Let's look at 20 crystals of three elements. We use GPAW 26.7.0 with rSCAN to calculate their band gap and effective electron mass, and the table sums them up. We take the crystal structures as relaxed beforehand with PBE, and compute everything here on top of them. We work out the mean atomic mass from the formula, so it isn't a result of the calculations.

| crystal | band gap (eV) | mean atomic mass (u) | electron mass (mₑ) |
|---|---|---|---|
| ZrHf3O8 (P-43m) | 4.81 | 62.89 | 1.08 |
| CaPbF4 (P4/mmm) | 4.82 | 53.88 | 0.87 |
| NaLi2F3 (I4/mmm) | 8.15 | 15.64 | 0.72 |
| Li3PO4 (Pmn2_1) | 6.53 | 14.47 | 0.60 |
| Tl3SbO3 (R3m) | 1.47 | 111.84 | 0.58 |
| Si2GeO6 (C2) | 5.24 | 24.98 | 0.53 |
| Ag2SnCl6 (P4/mnc) | 1.61 | 60.79 | 0.47 |
| CsK3Cl4 (Pm-3m) | 5.16 | 49.00 | 0.46 |
| Li4I3Cl (Pm-3m) | 4.88 | 55.49 | 0.39 |
| AgBS2 (I-42d) | 2.37 | 45.70 | 0.38 |
| Al2SbAs (Pmn2_1) | 1.21 | 62.66 | 0.36 |
| AlGaO3 (R-3) | 4.45 | 28.94 | 0.33 |
| ZnSiO3 (R32) | 3.67 | 28.29 | 0.32 |
| Tl3Br2Cl (P-6m2) | 2.43 | 134.73 | 0.30 |
| ZrGeO4 (P-4m2) | 1.35 | 37.98 | 0.28 |
| HfGeO4 (Pmmm) | 1.47 | 52.52 | 0.27 |
| HfGeO4 (P-4m2) | 1.34 | 52.52 | 0.27 |
| AlCuS2 (I-42d) | 2.09 | 38.66 | 0.23 |
| AuBS2 (I-42d) | 1.72 | 67.97 | 0.22 |
| Zn2In2O5 (P6_3/mmc) | 1.15 | 48.93 | 0.17 |

The table shows a clear tendency. Crystals whose band gap is larger mostly have an effective electron mass that is larger too. Compare AlGaO3 with Tl3SbO3. With 4.45 eV against 1.47 eV, AlGaO3 has the larger band gap, yet its effective electron mass of 0.33 mₑ comes out smaller than the 0.58 mₑ we find for Tl3SbO3. Another pair that doesn't fit is AlCuS2 and Al2SbAs. If you put their numbers side by side, the band gap is 2.09 eV for AlCuS2 and 1.21 eV for Al2SbAs, so AlCuS2 has the larger band gap. The effective electron mass, though, is 0.23 mₑ for AlCuS2 and 0.36 mₑ for Al2SbAs, which makes it smaller for AlCuS2.